Computed electron affinity and minimum direct gap for films with (100) faces that contain germanium

This table covers 10 films with (100) faces that contain germanium. For each it gives electron affinity and minimum direct gap, as calculated with r2SCAN using VASP. All calculations start from structures relaxed with PBEsol.

\begin{tabular}{lrrrr}
\hline
crystal & crystal structure & film & electron affinity (eV) & minimum direct gap (eV) \\
\hline
K3AuGe4(100) & Pmmn & 16.4 Å & 2.693 & 0.4 \\
Cu2GeTe3(100) & Imm2 & 4.3 Å & 4.099 & 0.6 \\
Sc2GeTe3Se(100) & Imm2 & 8.6 Å & 4.098 & 0.6 \\
CdCu2GeSe4(100) & I-42m & 5.7 Å & 4.409 & 1.0 \\
Si3Ge2Sn(100) & Imm2 & 8.0 Å, H-capped & 3.471 & 1.1 \\
Si3GeSn2(100) & Imm2 & 8.2 Å, H-capped & 3.533 & 1.1 \\
SiGe(100) & I-4m2 & 5.9 Å, H-capped & 3.208 & 1.6 \\
GeSnO4(100) & P-42\_1m & 6.9 Å & 6.126 & 2.3 \\
SiGeN2O(100) & P2\_1 & 9.6 Å & 3.574 & 3.6 \\
ZrGeO4(100) & I-4m2 & 7.6 Å & 3.588 & 3.6 \\
\hline
\end{tabular}

In this table, the electron affinity does not clearly track the minimum direct gap.